### Aluminium-doped crystals that contain cobalt, with computed distance to the site's neighbours, change in volume per atom and substitution energy

Listed below are the distance to the site's neighbours, change in volume per atom and substitution energy of 15 aluminium-doped crystals that contain cobalt. None of the values is taken from experiment: each was calculated with PET-OMat-S, with UPET 0.3.1 used for the runs.

| crystal | crystal structure | defect | mean distance to neighbours (Å) | change in volume (%) | substitution energy (eV) |
|---|---|---|---|---|---|
| CoNi3Si8 | Pm-3m | Al-doped, cell of 24 atoms | 2.5188 | 4.3 | 3.02 |
| Co3PdSi4 | R3 | Al-doped, cell of 32 atoms | 2.6590 | 2.8 | 2.59 |
| CoNiSi3Ge | R3m | Al-doped, cell of 24 atoms | 2.5527 | 4.0 | 2.58 |
| CoNiSi2 | Pmmm | Al-doped, −3.6% biaxial strain in the (100) plane, cell of 32 atoms | 2.6809 | 4.0 | 2.25 |
| CoPdSi | P-62m | Al-doped, cell of 27 atoms | 2.4407 | 0.9 | 0.81 |
| MnBe2Co | Heusler | Al-doped, cell of 32 atoms | 2.4060 | 1.5 | 0.58 |
| Co3Si | P6_3/mmc | Al-doped, cell of 24 atoms | 2.5020 | 1.4 | 0.37 |
| CoSi2 | I4/mmm | Al-doped, −0.8% biaxial strain in the (001) plane, cell of 24 atoms | 2.3700 | 0.9 | 0.14 |
| LuGa5Co | P4/mmm | Al-doped, cell of 28 atoms | 2.4872 | −0.1 | −0.10 |
| MnCo2Ge | Heusler | Al-doped, cell of 32 atoms | 2.4916 | −0.3 | −0.62 |
| TaNbCo4 | F-43m | Al-doped, cell of 24 atoms | 2.4004 | 1.4 | −0.76 |
| Co | hcp | Al-doped, cell of 36 atoms | 2.5199 | 0.6 | −0.82 |
| FeCoNi | I4mm | Al-doped, cell of 27 atoms | 2.5386 | 0.3 | −0.99 |
| FeCo | CsCl type | Al-doped, cell of 32 atoms | 2.4885 | 0.2 | −1.12 |
| VCo2Sn | Heusler | Al-doped, cell of 32 atoms | 2.4960 | −1.5 | −1.42 |

The highest substitution energy in the table is found for Al-doped CoNi3Si8, at 3.02 eV, and the lowest substitution energy for Al-doped VCo2Sn, at −1.42 eV. On the whole, a larger change in volume per atom is accompanied by a higher substitution energy, though some exceptions occur. If Al-doped Co is compared with Al-doped LuGa5Co, the tendency is seen to be reversed. The change in volume per atom of Al-doped Co (0.6 %) is larger than that of Al-doped LuGa5Co (−0.1 %), whereas its substitution energy (−0.82 eV) is lower than that of Al-doped LuGa5Co (−0.10 eV). The defects are neutral, and their energies are given for atoms exchanged with the pure elements.